## Calculated change in volume per atom, distance to the site's neighbours and density of states near the Fermi level: point defects in crystals that contain molybdenum

The table below collects the change in volume per atom, distance to the site's neighbours and density of states near the Fermi level for 13 point defects in crystals that contain molybdenum, computed with r2SCAN in VASP.

```
crystal	crystal structure	defect	change in volume (%)	mean distance to neighbours (Å)	DOS within 0.4 eV of the Fermi level (states/eV per atom)
WMoAs2P2	Cm	25% Te	4.364	2.6739	0.29
Mo2C	Pbcn	12.5% Si	4.075	2.3361	0.58
Nb3MoN4	Pmm2	16.7% Sb	3.929	2.4025	0.32
W2MoC3	P-6m2	8.33% P	3.312	2.3104	0.16
MoN	P6_3/mmc	25% O	1.404	2.2888	0.55
NbWMo	P3m1	25% Ag	0.922	2.8145	0.69
MoC	P6_3/mmc	Ti-doped, cell of 32 atoms	0.232	2.2209	0.49
Mo5Ge3	I4/mcm	16.7% As	0.094	2.6445	0.67
TaMoN2	P-6m2	Nb-doped, cell of 36 atoms	-0.014	2.2226	0.43
ZrMo2	cubic Laves	12.5% Hf	-0.289	3.1762	0.56
TiTa2MoC2	P3m1	W-doped, cell of 24 atoms	-0.295	2.1208	0.36
ReMoTe2S2	Imm2	25% As	-1.954	2.6543	0.29
BaMoO3	cubic perovskite	25% K	-2.023	2.8510	0.37
```

Knowing the density of states near the Fermi level of one of these crystals wouldn't let us guess its distance to the site's neighbours with any confidence. Similar density of states near the Fermi level doesn't mean similar distance to the site's neighbours, as MoN with 25% O (0.55 states/eV per atom) and ZrMo2 with 12.5% Hf (0.56 states/eV per atom) show with a distance to the site's neighbours of 2.2888 Å and 3.1762 Å respectively. Nothing in the table has a distance to the site's neighbours above that of ZrMo2 with 12.5% Hf, 3.1762 Å, or below that of W-doped TiTa2MoC2, 2.1208 Å. Averaging the distance to the site's neighbours over the 4 crystals that contain carbon gives 2.2470 Å. Over the others it gives 2.6365 Å.